We worked through 11 selenium vacancies in CP2K, computing the outward shift of the neighbours, defect formation energy and maximum shift of a host atom of each with PBE+D3(BJ), and the results went into the table below.

| crystal | crystal structure | defect | mean outward shift of neighbours (Å) | defect formation energy (eV) | max. shift of a host atom (Å) |
|---|---|---|---|---|---|
| ZnCdSe2 | R3m | Se vacancy (next to 3 Cd and 1 Zn), +2% biaxial strain in the (0001) plane, cell of 27 atoms | −0.367 | 2.19 | 0.67 |
| Al4Se3S | P3m1 | Se vacancy (site 1 of 3), cell of 31 atoms | −0.225 | 3.30 | 0.24 |
| Sb2SeSI2 | P2_1/m | Se vacancy, cell of 23 atoms | −0.202 | 1.43 | 0.55 |
| Sb8Se5S7 | Pm | Se vacancy (site 3 of 5), cell of 39 atoms | −0.201 | 1.62 | 0.53 |
| Se | P3_121 | Se vacancy, cell of 26 atoms | −0.115 | 1.32 | 0.15 |
| As4Se3S3 | – | Se vacancy (site 3 of 3), sheet, cell of 29 atoms | −0.102 | 1.29 | 0.41 |
| Sn2Se3S | P3m1 | Se vacancy (site 2 of 3), cell of 23 atoms | 0.025 | 1.25 | 0.58 |
| Sn4Se3S5 | Cm | Se vacancy (site 2 of 2), cell of 23 atoms | 0.054 | 1.51 | 0.57 |
| SnSeS | P3m1 | Se vacancy, +0.8% biaxial strain in the (0001) plane, cell of 26 atoms | 0.193 | 1.62 | 0.20 |
| GeSn2Se6 | C2/m | Se vacancy (next to 1 Ge and 2 Sn), cell of 26 atoms | 0.224 | 0.97 | 0.33 |
| Ge2Se3S | – | Se vacancy (site 1 of 3), sheet, cell of 35 atoms | 0.280 | 0.17 | 0.28 |

There was a rough trend the other way round: a higher defect formation energy tended to come with a smaller outward shift of the neighbours. The Se vacancy in SnSeS and the Se vacancy in Se were among the cases that broke the trend. With 1.62 eV, the Se vacancy in SnSeS had a defect formation energy that was higher than the 1.32 eV of the Se vacancy in Se, and still its outward shift of the neighbours of 0.193 Å was larger than the −0.115 Å of the Se vacancy in Se. The 4 crystals that contain tin had a mean outward shift of the neighbours of 0.124 Å, compared with −0.133 Å for the others.